**Calculated ionisation energy and minimum direct gap in films that contain tin**

The table lists ionisation energy and minimum direct gap for 10 films that contain tin. All values were calculated with WC in SIESTA. Relaxation of the structures was done separately, with PBE.

| crystal | crystal structure | film | ionisation energy (eV) | minimum direct gap (eV) |
|---|---|---|---|---|
| Na4SnS4(001) | P-42_1c | 3.5 Å | 5.444 | 2.23 |
| Ge2SnTe2S(010) | Cm | 6.3 Å | 4.797 | 0.87 |
| Si2Ge2SnC(100) | Imm2 | 3.8 Å | 4.859 | 1.10 |
| Sn2Pb3SeS4(11-20) | R3m | 8.5 Å | 4.413 | 1.14 |
| SiGeSn2(110) | Imm2 | 12.4 Å, H-capped | 4.539 | 0.58 |
| Si2Sn(010) | Imm2 | 6.2 Å, H-capped | 4.786 | 1.05 |
| SnC(110) | zinc blende | 5.4 Å, H-capped | 4.664 | 2.59 |
| SiGe3Sn2(11-20) | P3m1 | 4.2 Å, H-capped | 4.945 | 2.03 |
| HfSnS4(110) | I4_1/a | 8.8 Å | 5.886 | 0.95 |
| ZnSnO3(0001) | R-3 | 14.3 Å | 6.764 | 1.70 |

Across this table, knowing the minimum direct gap of a crystal says little about its ionisation energy.